For 14 crystals that contain phosphorus, I calculated the mean nearest-neighbour distance, band gap and density with SG4 in VASP 6.6.1. The results are in the table below.

| crystal | structure | mean nearest-neighbour distance (Å) | band gap (eV) | density (g/cm³) |
|---|---|---|---|---|
| MgGeP2 | I-42d | 2.373 | 1.193 | 3.0 |
| AlGa3P4 | R3m | 2.351 | 1.389 | 3.7 |
| AlGaAsP | R3m | 2.381 | 1.196 | 3.9 |
| AlInAsP | R3m | 2.424 | 1.222 | 4.3 |
| Ga3CuP2S2 | P-4m2 | 2.307 | 0.754 | 4.3 |
| Ga3InP4 | P-43m | 2.382 | 1.220 | 4.4 |
| ZnSnP2 | I-42d | 2.396 | 0.885 | 4.6 |
| Cd2GeSnP4 | I-4 | 2.406 | 0.690 | 4.8 |
| Cd2GeSnP4 | Fmm2 | 2.414 | 0.000 | 4.8 |
| Al2In3AsP2N2 | Pm | 2.184 | 0.000 | 4.9 |
| Cd2Ge2AsP3 | C2 | 2.392 | 0.619 | 4.9 |
| Ga3CuP2Se2 | P-4m2 | 2.358 | 0.504 | 4.9 |
| GaIn3Sb2P2 | R3m | 2.565 | 0.000 | 5.3 |
| In3AgP2Se2 | P-4m2 | 2.564 | 0.000 | 5.3 |

The density and the band gap tend to move in opposite directions: crystals with a higher density mostly show a smaller band gap. An exception can be seen in AlInAsP, whose density (4.3 g/cm³) is higher than that of MgGeP2 (3.0 g/cm³), while its band gap (1.222 eV) is larger than that of MgGeP2 (1.193 eV). The tendency does not hold for Cd2Ge2AsP3 and Cd2GeSnP4 (Fmm2) either. Of these two, Cd2Ge2AsP3 has the higher density (4.9 g/cm³ versus 4.8 g/cm³), and yet its band gap of 0.619 eV is larger than that of Cd2GeSnP4 (Fmm2), which is 0.000 eV.